### Ionisation energy, band gap and electron affinity of films that contain aluminium

Listed here are 12 films that contain aluminium together with their ionisation energy, band gap and electron affinity, which were obtained from HSE06@PBE calculations in GPAW 26.7.0. The geometries used here come from an earlier relaxation with PBE.

| crystal | crystal structure | film | ionisation energy (eV) | band gap (eV) | electron affinity (eV) |
|---|---|---|---|---|---|
| AlSb(110) | zinc blende | 13.2 Å | 5.141 | 1.26 | 3.9 |
| AlAuO2(11-20) | P6_3/mmc | 7.3 Å | 5.272 | 1.62 | 3.7 |
| Al4SbAs3(010) | Cm | 10.4 Å | 5.528 | 1.31 | 4.2 |
| Al2Ga2InAs5(010) | Cm | 6.2 Å | 5.530 | 1.01 | 4.5 |
| Al2InAsP2(010) | – | 12 Å, As at the surface | 5.715 | 1.67 | 4.0 |
| AlAs(110) | zinc blende | 8.1 Å | 5.774 | 1.83 | 3.9 |
| Al2GaP3(010) | Cc | 11.7 Å | 6.065 | 1.92 | 4.1 |
| AlB2N3(010) | Cm | 4.0 Å | 6.109 | 2.35 | 3.8 |
| AlP(110) | zinc blende | 9.7 Å | 6.191 | 1.74 | 4.5 |
| AlN(0001) | P6_3/mmc | 6.3 Å | 6.313 | 4.38 | 1.9 |
| YAlO3(11-20) | R-3c | 8.0 Å | 7.655 | 5.51 | 2.1 |
| Al2O3(11-20) | R-3 | 9.7 Å | 8.711 | 5.43 | 3.3 |

Averaged over the 3 entries that contain oxygen, the electron affinity is 3.0 eV, whereas the remaining crystals average 3.9 eV. In most cases, a larger electron affinity goes together with a smaller band gap. This does not hold for Al2GaP3(010) compared with AlAuO2(11-20). With a larger electron affinity, 4.1 eV versus 3.7 eV, Al2GaP3(010) nonetheless has a larger band gap, 1.92 eV versus 1.62 eV.